Elemental crystals: volume per atom and density

This table gives volume per atom and density for 12 elemental crystals. Calculations done in the unnamed code at the RPBE level. Volumes from RPBE tend to be slightly larger than measured ones. So densities come out slightly too low.

```
crystal        volume per atom (Å³)  density (g/cm³)
Ir (hcp)                      14.76            21.62
Ir (Cmcm)                     16.02            19.93
Pb (P6_3/mmc)                 33.21            10.36
Mo (hcp)                      16.35             9.74
Te (P6/mmm)                   29.85             7.10
Sb (R-3m)                     33.48             6.04
Ga (Pm-3n)                    20.24             5.72
Ni (diamond)                  17.18             5.67
Cd (diamond)                  42.45             4.40
Al (P6/mmm)                   17.53             2.56
Na (Pm-3m)                    42.47             0.90
K (bcc)                       80.30             0.81
```

Trend: larger volume per atom, lower density. It holds for most rows, not all. Pb is an exception with respect to Ni. Its volume per atom is larger (33.21 Å³ against 17.18 Å³), but its density is higher (10.36 g/cm³ against 5.67 g/cm³). Why is Pb denser than Ni, with more volume per atom? Mean atomic mass is 207.20 u for Pb and 58.69 u for Ni. Density is mean atomic mass divided by volume per atom. The heavier atoms of Pb outweigh the extra volume. Another exception: Sb against Al. The volume per atom of Sb is larger, 33.48 Å³ against 17.53 Å³. Its density is still higher, 6.04 g/cm³ against 2.56 g/cm³. Density of Sb is higher than that of Al. This is despite its larger volume per atom. The reason is mean atomic mass: 121.76 u for Sb, 26.98 u for Al. Density is that mass divided by the volume per atom.